Using PBE in the unnamed code, we computed the minimum direct gap and maximum zone-centre phonon frequency without LO shift of 12 crystals that contain copper. The table summarizes these results. The mean atomic mass follows from the composition. It is not an output of the calculations.

```
crystal	minimum direct gap (eV)	mean atomic mass (u)	max. phonon at Γ, no LO shift (cm⁻¹)
CuBiBr4 (Cmmm)	0.692	98.69	170.24
CuI (wurtzite)	1.138	95.22	136.40
Rb5CuSe3 (P-62m)	0.435	80.87	166.45
LiIn2CuSe4 (I-4)	0.402	77.00	336.89
AlCuSiSe4 (I-4)	1.664	62.07	398.04
LuInCu2O4 (P-3m1)	0.750	60.11	699.90
InCuO2 (P6_3/mmc)	0.589	52.59	676.43
ZrZnCu2S4 (I-4)	1.341	51.49	354.35
TiZnCu2S4 (I-4)	1.028	46.07	389.33
AlGaCu2S4 (I-4)	1.094	44.00	415.81
LiCuS (P6_3/mmc)	0.765	34.18	346.93
Cu2SiO3 (Cmc2_1)	1.429	33.86	1006.93
```

Cu2SiO3 has the highest maximum zone-centre phonon frequency without LO shift in the table, at 1006.93 cm⁻¹. CuI has the lowest, at 136.40 cm⁻¹. A higher mean atomic mass usually goes with a lower maximum zone-centre phonon frequency without LO shift in this set.

The trend does not hold for LuInCu2O4 and LiCuS. LuInCu2O4 has a mean atomic mass of 60.11 u, which is higher than the 34.18 u of LiCuS. Its maximum zone-centre phonon frequency without LO shift of 699.90 cm⁻¹ is still higher than the 346.93 cm⁻¹ of LiCuS. The 3 crystals that contain oxygen have a mean maximum zone-centre phonon frequency without LO shift of 794.42 cm⁻¹. The remaining crystals average 301.60 cm⁻¹. A similar mean atomic mass does not imply a similar maximum zone-centre phonon frequency without LO shift here. LiCuS and Cu2SiO3 have mean atomic masses of 34.18 u and 33.86 u but maximum zone-centre phonon frequencies without LO shift of 346.93 cm⁻¹ and 1006.93 cm⁻¹.